Using MACE and MACE-MPA-0, I worked out the transverse speed of sound, bulk modulus and density of 7 crystals that contain nitrogen. The results are gathered in the table.

```
crystal,transverse speed of sound (km/s),bulk modulus (GPa),density (g/cm³)
TaNb2N5 (Cmc2_1),3.025,198,6.918
Mg4SiSn3N8 (P3m1),3.565,126,4.558
ZrTa2NbN4 (P2/m),2.308,321,11.059
SiGePbN4 (Pm),2.307,94,6.226
TaMo3N4 (P-3m1),4.197,421,10.676
Ta4NbVN6 (P3),2.595,243,12.066
YAlIn2N4 (I-4),2.932,125,5.524
```

If I sort the table by bulk modulus, TaMo3N4 comes out on top at 421 GPa and SiGePbN4 at the bottom at 94 GPa. The bulk modulus and the density largely move in step: the higher the one, the higher the other, as a rule. The rule does not hold for Mg4SiSn3N8 compared with SiGePbN4. Its bulk modulus is higher (126 GPa versus 94 GPa), but its density is lower (4.558 g/cm³ versus 6.226 g/cm³). A further case is TaMo3N4 compared with Ta4NbVN6. Here TaMo3N4 has the higher bulk modulus (421 GPa, against 243 GPa for Ta4NbVN6), and still its density of 10.676 g/cm³ is lower than the 12.066 g/cm³ I obtained for Ta4NbVN6. On average, the bulk modulus is 296 GPa for the 4 crystals that contain tantalum and 115 GPa for the rest.